The table below lists the electron affinity, ionisation energy and band gap of 17 films with (11-20) faces that contain arsenic, all calculated with PBE in GPAW 26.7.0. The atomic positions and cells were relaxed with PBEsol first, and the calculations here were run on those structures.

\begin{tabular}{lrrrrr}
\hline
crystal & crystal structure & film & electron affinity (eV) & ionisation energy (eV) & band gap (eV) \\
\hline
In2AsP(11-20) & P3m1 & 8.4 Å & 3.91 & 5.22 & 1.32 \\
Al2InAsP2(11-20) & P3m1 & 8.0 Å & 4.15 & 5.38 & 1.23 \\
Ga2InSb2As(11-20) & P3m1 & 8.6 Å & 3.74 & 4.50 & 0.76 \\
Al3Sb2As(11-20) & P3m1 & 10.6 Å & 4.22 & 4.79 & 0.57 \\
Ga2In2SbAsP2(11-20) & – & 8 Å, Sb at the surface & 3.70 & 5.01 & 1.31 \\
Al2AsP(11-20) & R3m & 5.9 Å & 5.13 & 5.44 & 0.30 \\
GaAs(11-20) & wurtzite & 12.0 Å & 3.84 & 5.01 & 1.17 \\
AlGaAsN(11-20) & R3m & 3.5 Å & 3.10 & 5.33 & 2.22 \\
AsP(11-20) & R3m & 5.4 Å & 4.66 & 4.97 & 0.31 \\
Al3SbAs2(11-20) & P3m1 & 8.3 Å & 4.23 & 5.10 & 0.87 \\
GaTlAsP(11-20) & P3m1 & 10.2 Å & 4.20 & 4.85 & 0.65 \\
GaIn2As3(11-20) & P3m1 & 8.4 Å & 3.93 & 4.93 & 0.99 \\
Ga2AsP(11-20) & P3m1 & 9.8 Å & 3.85 & 5.24 & 1.40 \\
BeGeAs2(11-20) & P3m1 & 3.8 Å & 3.91 & 5.43 & 1.52 \\
AlIn2As3(11-20) & P3m1 & 8.4 Å & 3.77 & 4.96 & 1.19 \\
AlGaInAs3(11-20) & P3m1 & 4.1 Å & 3.47 & 5.20 & 1.73 \\
GaInAs2(11-20) & P3m1 & 6.2 Å & 4.37 & 5.21 & 0.84 \\
\hline
\end{tabular}

The band gap ranges from 0.30 eV for Al2AsP(11-20) up to 2.22 eV for AlGaAsN(11-20). Going up in electron affinity, the band gap mostly goes down: a larger electron affinity tends to come with a smaller band gap. Al2InAsP2(11-20) and Ga2InSb2As(11-20) go against it. The electron affinity of Al2InAsP2(11-20) is larger than that of Ga2InSb2As(11-20) (4.15 eV and 3.74 eV), but the band gap of Al2InAsP2(11-20) is larger: 1.23 eV compared with 0.76 eV.